# Table of formation energies for crystals of space group P4mm

The table below gives the formation energies of 16 crystals of space group P4mm, calculated with LDA in Quantum ESPRESSO. Mean atomic masses are taken from the formulae and do not come from the calculations.

| crystal | formation energy (eV/atom) | mean atomic mass (u) |
|---|---|---|
| TiFeRhRe | −0.0953 | 98 |
| TiFeCoRe | −0.0600 | 87 |
| PdRu2Si3 | −0.5137 | 65 |
| Y6GaPbBC | −0.4840 | 83 |
| ZrSnPb2O6 | −2.2519 | 72 |
| Ni2PdSi3 | −0.5197 | 51 |
| AgAu3PtIr | 0.1094 | 181 |
| HfRu2MoN2 | −0.0475 | 84 |
| ZrTiGe2O6 | −2.5350 | 38 |
| Na6Cr2BrClO8 | −2.0804 | 27 |
| Ag2PtIr3 | 0.0795 | 165 |
| TaAlCoIr | −0.6097 | 115 |
| TiSnPb2O6 | −2.1775 | 68 |
| PdPt2Si3 | −0.6461 | 97 |
| TiFeIrRe | −0.1253 | 121 |
| Ba2TiSnO6 | −3.0505 | 54 |

There is a general tendency for a higher formation energy to be accompanied by a higher mean atomic mass. Ni2PdSi3 is an exception: its formation energy is higher than that of ZrSnPb2O6 (−0.5197 eV/atom against −2.2519 eV/atom), yet its mean atomic mass is lower (51 u against 72 u). The comparison of HfRu2MoN2 with TaAlCoIr gives a further exception. The formation energy is −0.0475 eV/atom for HfRu2MoN2 and −0.6097 eV/atom for TaAlCoIr, so HfRu2MoN2 has the higher formation energy, yet its mean atomic mass of 84 u is lower than the value of 115 u for TaAlCoIr. Averaged over the 5 crystals that contain oxygen, the formation energy is −2.4191 eV/atom. For the others the mean is −0.2648 eV/atom.